## Table of volume per atom and formation energy for crystals of space group P4/mbm

The following 18 crystals of space group P4/mbm were calculated with PBEsol in Quantum ESPRESSO, and the table gives their volume per atom and formation energy.

```
crystal,volume per atom (Å³),formation energy (eV/atom)
RbAlF4,13.8,-3.368
YB2C2,10.0,-0.503
Ti3Si2,14.8,-0.840
BaSe3,26.0,-1.040
Ta3Ga2,16.2,-0.323
FeRe2B2,9.8,-0.292
Sr2TaGaO6,12.2,-2.850
NaTaO3,11.9,-2.708
Ca2Au2Pb,24.2,-0.695
SrTiO3,11.8,-3.275
La2MgGe2,25.2,-0.790
V2Al5,15.4,-0.195
SrZrO3,13.7,-3.384
Ca3Hg2,29.2,-0.523
Hf3Si2,17.6,-0.866
ZrTiPb2O6,12.9,-2.458
Zr2NbSi2,17.3,-0.930
LiNbO3,11.2,-2.549
```

Ca3Hg2 has the largest volume per atom in this set (29.2 Å³). The smallest value is that of FeRe2B2 (9.8 Å³). Within this set, the volume per atom does not follow the formation energy in any evident way. The 6 crystals that contain oxygen have a mean volume per atom of 12.3 Å³. For the others the mean is 18.3 Å³.